Overview of mean nearest-neighbour distance and lattice parameter c in crystals of space group C2/m

Calculated with r2SCAN-L in VASP, the mean nearest-neighbour distance and lattice parameter c of 8 crystals of space group C2/m are collected in the table below. The column for mean atomic mass is derived from the formula alone.

| crystal | mean atomic mass (u) | mean nearest-neighbour distance (Å) | c (Å) |
|---|---|---|---|
| In2Ge2O7 | 44.3 | 1.8238 | 4.956 |
| Lu2Si2O7 | 47.1 | 1.7345 | 4.731 |
| InCu2 | 80.6 | 2.5850 | 6.440 |
| Zr3TiNb2N6 | 49.3 | 2.1985 | 6.343 |
| Mg2GeSnO6 | 33.6 | 1.9867 | 7.222 |
| Al5Ag | 40.5 | 2.8216 | 4.958 |
| CaCu2Sn2 | 80.9 | 2.6829 | 4.820 |
| Al5Ni | 32.3 | 2.6910 | 4.725 |

Mean nearest-neighbour distance ranges from 1.7345 Å for Lu2Si2O7 to 2.8216 Å for Al5Ag. Mean nearest-neighbour distance shows no clear dependence on mean atomic mass here.